We tabulate the change in volume per atom and distance to the site's neighbours for 7 point defects in crystals that contain tellurium. Every entry was calculated. The method is AM05, and the program is SIESTA.

<table>
<tr><th>crystal</th><th>crystal structure</th><th>defect</th><th>change in volume (%)</th><th>mean distance to neighbours (Å)</th></tr>
<tr><td>Rb2TeBr6</td><td>Fm-3m</td><td>Cs-doped, cell of 36 atoms</td><td>0.6</td><td>3.835</td></tr>
<tr><td>ZnCd2Te3</td><td>P3m1</td><td>Li-doped, cell of 24 atoms</td><td>-0.1</td><td>2.744</td></tr>
<tr><td>Pb8Te7Se</td><td>C2/m</td><td>12.5% Sb</td><td>-1.0</td><td>3.133</td></tr>
<tr><td>NbAu3Te4</td><td>P-43m</td><td>Pb-doped, cell of 32 atoms</td><td>6.3</td><td>3.033</td></tr>
<tr><td>Pb3TeSe2</td><td>P-3m1</td><td>8.33% Ga, −1.5% biaxial strain in the (0001) plane</td><td>-1.1</td><td>3.013</td></tr>
<tr><td>AgPTeS</td><td>Cc</td><td>12.5% As</td><td>-1.9</td><td>2.374</td></tr>
<tr><td>PbTe</td><td>rock salt</td><td>Ru-doped, cell of 32 atoms</td><td>-1.9</td><td>2.734</td></tr>
</table>

Split the table by whether the crystals contain lead. The 3 that do have a mean change in volume per atom of -1.3 %. The rest have 1.2 %. Crystals with a larger change in volume per atom mostly have a larger distance to the site's neighbours as well. This is a tendency, not a strict rule. Compare Li-doped ZnCd2Te3 with Pb8Te7Se with 12.5% Sb. The change in volume per atom is larger for Li-doped ZnCd2Te3, at -0.1 % against -1.0 %. The distance to the site's neighbours of Li-doped ZnCd2Te3, 2.744 Å, is nevertheless smaller than that of Pb8Te7Se with 12.5% Sb, 3.133 Å.